The table summarizes the minimum direct gaps computed for 10 crystals that contain oxygen, using the PBEsol method as implemented in SIESTA 5.4.2. The geometries used here were obtained from an earlier relaxation with r2SCAN. The mean atomic mass column is determined by the formula of each crystal, not by the calculations.

```
crystal        structure  mean atomic mass (u)  minimum direct gap (eV)
HfO2            P4_2/nmc                  70.2                     4.72
NaNbO3               R-3                  32.8                     4.05
La2O3               Ia-3                  65.2                     3.64
NaLiHf4Bi2O12         Pm                  67.7                     3.56
BaSrZrHfO6         F-43m                  59.1                     3.29
YScAl2O6          P2_1/c                  28.4                     3.15
LuAl2BiO6         P4/mmm                  53.4                     3.02
LaLuY2O6           I-42m                  58.8                     2.83
Ba2TaBiO6            R-3                  76.1                     2.56
VCu3O4             I-42m                  38.2                     0.34
```

With 4.72 eV, the minimum direct gap of HfO2 is the largest in the set. The smallest minimum direct gap, 0.34 eV, is calculated for VCu3O4. A clear connection between minimum direct gap and mean atomic mass cannot be established from these data.